Calculations with vdW-DF-cx in SIESTA gave the density and volume per atom of 11 crystals that contain tin, which are listed in the table. Unlike the other columns, the mean atomic mass came from the formula rather than from the calculations.

```
crystal,structure,density (g/cm³),volume per atom (Å³),mean atomic mass (u)
PbSnS2,R-3m,6.3,25.550,98
SnS,Pnma,5.1,24.320,75
SiSn3C,R3m,5.6,23.570,79
MgSnTeSe,P4/mmm,5.3,27.213,87
PtSnSe4,P-3m1,7.5,23.370,105
ZrTiSn2Se8,P2/m,5.5,25.409,84
CaSnF6,Fm-3m,2.9,19.385,34
SnF4,I4/mmm,4.7,13.894,39
Al4SnC2,R3m,3.8,15.686,36
CaSn3,Cu3Au type,6.2,26.698,99
HfSnO4,I4_1/a,8.7,11.464,60
```

Where the mean atomic mass was higher, the volume per atom was usually larger too. An exception appeared between PtSnSe4 and MgSnTeSe. The mean atomic mass was 105 u for PtSnSe4 and 87 u for MgSnTeSe, but the volume per atom was 23.370 Å³ and 27.213 Å³, so the volume per atom of PtSnSe4 was smaller. HfSnO4 and CaSnF6 formed a further exception. HfSnO4 had the higher mean atomic mass (60 u against 34 u), yet its volume per atom was smaller (11.464 Å³ against 19.385 Å³). Across the table, the volume per atom ranged from 11.464 Å³ for HfSnO4 to 27.213 Å³ for MgSnTeSe.